# Table of degree of spin polarisation near the Fermi level, maximum atomic spin moment and density of states near the Fermi level for crystals that contain palladium

We calculated the degree of spin polarisation near the Fermi level, maximum atomic spin moment and density of states near the Fermi level of 13 crystals that contain palladium with PBEsol, using FLEUR. The results are listed below. These calculations start from structures relaxed with r2SCAN. No calculation is needed for the mean atomic mass, since the formula determines it. The calculations do not tell us if every crystal here can be made. Some of them have not been made and exist only on paper.

```
crystal     structure  degree of spin polarisation (%)  mean atomic mass (u)  max. spin moment of an atom (μB)  DOS within 0.2 eV of the Fermi level (states/eV per atom)
NiPd3            C2/c                             60.7                    94                               1.0                                                      1.683
CoPdPtRu         Pmmm                             13.8                   115                               1.9                                                      1.532
CoPd3        P6_3/mmc                             73.3                    95                               2.1                                                      1.418
CoPd3            C2/c                             72.7                    95                               2.1                                                      1.305
FePdTe2         P-3m1                             54.3                   104                               2.6                                                      1.253
FeNi2Pd           R3m                             69.7                    70                               2.8                                                      1.252
FeCoPdPt         Pmmm                             54.1                   104                               3.1                                                      0.820
MnCoPdPt         Pmmm                             37.1                   104                               3.6                                                      1.227
MnFe2PdPt2     P4/mmm                             43.8                   111                               3.7                                                      0.699
MnGaPd2       Heusler                             19.9                    84                               3.7                                                      0.493
MnFeNi3Pd3       Pmmm                             40.8                    76                               3.8                                                      0.686
Mn2Pd5Pt       P4/mmm                              3.1                   105                               3.8                                                      1.028
MnPd2Sn       Heusler                             17.0                    97                               4.0                                                      0.464
```

Compared pair by pair, the crystal whose maximum atomic spin moment is larger usually has the lower density of states near the Fermi level. Mn2Pd5Pt and MnFe2PdPt2 run counter to this tendency. The maximum atomic spin moment of Mn2Pd5Pt (3.8 μB) exceeds that of MnFe2PdPt2 (3.7 μB), whereas the density of states near the Fermi level of Mn2Pd5Pt (1.028 states/eV per atom) is higher than that of MnFe2PdPt2 (0.699 states/eV per atom).